Crystals that contain magnesium: effective electron mass and band gap

Calculations with PBE+D3(BJ), run in Quantum ESPRESSO, provide the effective electron mass and band gap of the 14 crystals that contain magnesium listed below. The underlying structures are those obtained from an earlier relaxation with PBEsol. Unlike the other columns, the mean atomic mass is determined by the formula alone and was not calculated.

<table>
<tr><th>crystal</th><th>structure</th><th>mean atomic mass (u)</th><th>electron mass (mₑ)</th><th>band gap (eV)</th></tr>
<tr><td>MgSiO3</td><td>C2/m</td><td>20.1</td><td>0.431</td><td>4.65</td></tr>
<tr><td>Mg2SiGeO6</td><td>Cm</td><td>24.5</td><td>0.418</td><td>3.53</td></tr>
<tr><td>MgZnAl4O8</td><td>F-43m</td><td>23.3</td><td>0.365</td><td>4.53</td></tr>
<tr><td>MgGeO3</td><td>C2/m</td><td>29.0</td><td>0.352</td><td>2.94</td></tr>
<tr><td>MgZnO2</td><td>Pmn2_1</td><td>30.4</td><td>0.278</td><td>1.91</td></tr>
<tr><td>Mg3Zn2O5</td><td>I4/mmm</td><td>28.4</td><td>0.278</td><td>2.16</td></tr>
<tr><td>MgZn3O4</td><td>Cm</td><td>35.6</td><td>0.215</td><td>1.37</td></tr>
<tr><td>Mg3Se2S</td><td>Imm2</td><td>43.8</td><td>0.215</td><td>2.75</td></tr>
<tr><td>MgZnCdO3</td><td>P3m1</td><td>41.7</td><td>0.208</td><td>1.14</td></tr>
<tr><td>Mg5Cd2Hg3TeSeS8</td><td>Pm</td><td>70.6</td><td>0.145</td><td>0.37</td></tr>
<tr><td>MgCd3Se2S2</td><td>P3m1</td><td>72.9</td><td>0.119</td><td>0.95</td></tr>
<tr><td>MgHgS2</td><td>P3m1</td><td>72.3</td><td>0.118</td><td>0.79</td></tr>
<tr><td>Mg3Hg3Se4S2</td><td>Cm</td><td>87.9</td><td>0.068</td><td>0.46</td></tr>
<tr><td>MgHgSe2</td><td>P3m1</td><td>95.7</td><td>0.047</td><td>0.30</td></tr>
</table>

- A higher mean atomic mass is usually accompanied by a smaller effective electron mass in this table.
- Not every crystal fits. Mg2SiGeO6 has a higher mean atomic mass than MgZnAl4O8 (24.5 u against 23.3 u), but a larger effective electron mass (0.418 mₑ against 0.365 mₑ).
- The effective electron mass is largest for MgSiO3, with 0.431 mₑ, and smallest for MgHgSe2, with 0.047 mₑ.
- A mean effective electron mass of 0.318 mₑ is found for the 8 entries that contain oxygen, against 0.119 mₑ for the rest of the table.

With PBE+D3(BJ), band gaps typically come out smaller than measured.